Calculations with PBEsol in VASP 6.6.1 provided the gap between filled and empty levels and substitution energy of 10 phosphorus-doped crystals that contain arsenic, which are presented in the following table.

```
crystal       crystal structure                            defect  gap between filled and empty levels (eV)  substitution energy (eV)
Ga3InAs4                    R3m         P-doped, cell of 48 atoms                                     0.000                      −0.1
Ca4BiAs                    I4mm         P-doped, cell of 30 atoms                                     0.000                       0.2
Cu6Hg3As4S12                 R3         P-doped, cell of 25 atoms                                     0.000                       0.8
Ga5SbAs4                     Cm         P-doped, cell of 30 atoms                                     0.200                      −0.1
Al2In3As5                    Cm         P-doped, cell of 30 atoms                                     0.479                      −0.1
Sr3Ge2As4                P2_1/c         P-doped, cell of 36 atoms                                     0.688                       0.0
Zn2CuAs2O8                  P-1         P-doped, cell of 26 atoms                                     0.703                      −3.8
WAsBr                         –  P-doped, sheet, cell of 36 atoms                                     0.736                      −0.2
Al3CuAs2Se2               P-4m2         P-doped, cell of 32 atoms                                     0.977                      −0.3
Al2InAs3                   C222         P-doped, cell of 24 atoms                                     1.114                      −0.2
```

For most pairs of crystals in the table, the one with the higher substitution energy has the smaller gap between filled and empty levels. P-doped Al2InAs3 and P-doped Zn2CuAs2O8 go against this tendency. P-doped Al2InAs3 has the higher substitution energy of the two (−0.2 eV against −3.8 eV). Yet its gap between filled and empty levels is larger: 1.114 eV against 0.703 eV. The 3 crystals that contain aluminium have a mean gap between filled and empty levels of 0.857 eV, compared with 0.332 eV for the remaining ones.